**Static permittivity, refractive index and band gap of crystals that contain calcium**

The table below collects the static permittivity, refractive index and band gap for 7 crystals that contain calcium, computed with r2SCAN in the unnamed plane-wave code.

```
crystal     structure  static relative permittivity  long-wavelength refractive index  band gap (eV)
CaSiP2          I-42d                            20                              2.94          1.644
CaMg2N2         P-3m1                            16                              2.27          2.777
Ca3N2            R-3c                            15                              2.45          1.215
Cs2Ca2AsP        P4mm                            11                              2.31          1.945
CaI2             Pnnm                             7                              1.89          3.981
CaMgAlAgS4        I-4                             7                              2.09          2.698
CaTiF6          Fm-3m                             6                              1.43          5.390
```

On the whole, refractive index and band gap pull in opposite directions, in the sense that crystals whose refractive index is higher mostly have a smaller band gap. Take CaSiP2 and Ca3N2, though. The refractive index of CaSiP2 is higher, 2.94 to 2.45, but its band gap, at 1.644 eV, is larger than the 1.215 eV of Ca3N2. Nothing in the table has a band gap above that of CaTiF6, 5.390 eV, or below that of Ca3N2, 1.215 eV.